**A survey of crystals of three elements: computed density, volume per atom and formation energy**

Gathered in the table are 11 crystals of three elements, together with their density, volume per atom and formation energy as calculated with the unnamed plane-wave code using PBEsol.

| crystal | structure | density (g/cm³) | volume per atom (Å³) | formation energy (eV/atom) |
|---|---|---|---|---|
| PdPtGe | Pm | 13.81 | 15.0 | -0.50 |
| CoPt3Sn4 | R3m | 12.78 | 18.2 | -0.30 |
| ZrCdN2 | P3m1 | 7.06 | 13.6 | -0.82 |
| AlBiO3 | R-3 | 6.54 | 14.4 | -2.12 |
| LaFeSi | P4/nmm | 6.44 | 19.2 | -0.63 |
| Y5In3O12 | P1 | 6.17 | 13.2 | -2.84 |
| B4Sb3As | Amm2 | 6.00 | 16.7 | 0.31 |
| ScIn3C3 | P-6m2 | 5.77 | 17.5 | 0.97 |
| SnSiO3 | P2/c | 4.86 | 13.3 | -2.18 |
| TiSiC2 | Ima2 | 3.58 | 11.6 | -0.06 |
| TiSi3O8 | R3m | 1.92 | 18.7 | -2.86 |

The formation energies do not follow the volumes per atom in any recognisable way across these crystals. The largest volume per atom in the set belongs to LaFeSi (19.2 Å³), and the smallest to TiSiC2 (11.6 Å³).